### Band gaps of crystals that contain aluminium

Calculations with HSE06@PBE, run in GPAW 26.7.0, supplied the band gaps of the 9 crystals that contain aluminium collected in the table below. These calculations started from structures already relaxed with PBEsol. The mean atomic mass does not come from the calculations at all but simply from the composition in the formula.

\begin{tabular}{lrrr}
\hline
crystal & structure & band gap (eV) & mean atomic mass (u) \\
\hline
Al4In6SbAs8P & P1 & 1.14 & 77.45 \\
Al2GaIn3As4P2 & Pm & 1.15 & 69.15 \\
Al3Ga4As7 & P1 & 1.80 & 63.16 \\
Al8BiAs7 & Pmm2 & 1.19 & 59.33 \\
Al8SbAs7 & Pm & 1.91 & 53.88 \\
YAlS3 & Imma & 2.19 & 42.41 \\
LaYAl2O6 & P-3m1 & 5.19 & 37.78 \\
AlGa2N3 & Imm2 & 3.78 & 34.74 \\
AlGaInB5N8 & Pm & 3.98 & 23.60 \\
\hline
\end{tabular}

As a rule, crystals with a larger band gap here have a lower mean atomic mass, though the pattern is not without exceptions. Al3Ga4As7 and Al8BiAs7 go against the tendency: Al3Ga4As7 has the larger band gap of the two (1.80 eV against 1.19 eV), while its mean atomic mass is higher (63.16 u against 59.33 u). The 5 crystals in the table that contain arsenic have a mean band gap of 1.44 eV, compared with 3.79 eV for the rest. Of all the crystals listed, LaYAl2O6 has the largest band gap, namely 5.19 eV, and Al4In6SbAs8P the smallest, namely 1.14 eV.

It is worth keeping in mind that such calculations do not reveal whether every one of these crystals can be synthesised. Some are known only as theoretical structures.